Formation energy and degree of spin polarisation near the Fermi level for a set of crystals of space group Pmm2 that contain palladium

The formation energy and degree of spin polarisation near the Fermi level shown below were computed for 10 crystals of space group Pmm2 that contain palladium using PBEsol in GPAW.

| crystal | formation energy (eV/atom) | degree of spin polarisation (%) |
|---|---|---|
| FeCo6Pd | 0.055 | 65.82 |
| Co6CuPd | 0.065 | 67.22 |
| MnCoNi5Pd | 0.016 | 31.93 |
| NiPd2Pt | 0.000 | 45.17 |
| Co6NiPd | 0.040 | 67.93 |
| MnFeNiPd | 0.040 | 41.98 |
| Ti2AgPd | -0.248 | 4.18 |
| MnCoPdPt5 | -0.124 | 2.64 |
| FeCoNiPd | 0.025 | 69.84 |
| MnFePdPt | -0.097 | 39.47 |

The highest degree of spin polarisation near the Fermi level in the table belongs to FeCoNiPd (69.84 %), and the lowest to MnCoPdPt5 (2.64 %). In most cases, a crystal with a higher degree of spin polarisation near the Fermi level than another also has a higher formation energy. Among the departures from this tendency is FeCoNiPd. Its degree of spin polarisation near the Fermi level of 69.84 % exceeds the 65.82 % of FeCo6Pd, whereas its formation energy (0.025 eV/atom) is lower than the 0.055 eV/atom found for FeCo6Pd.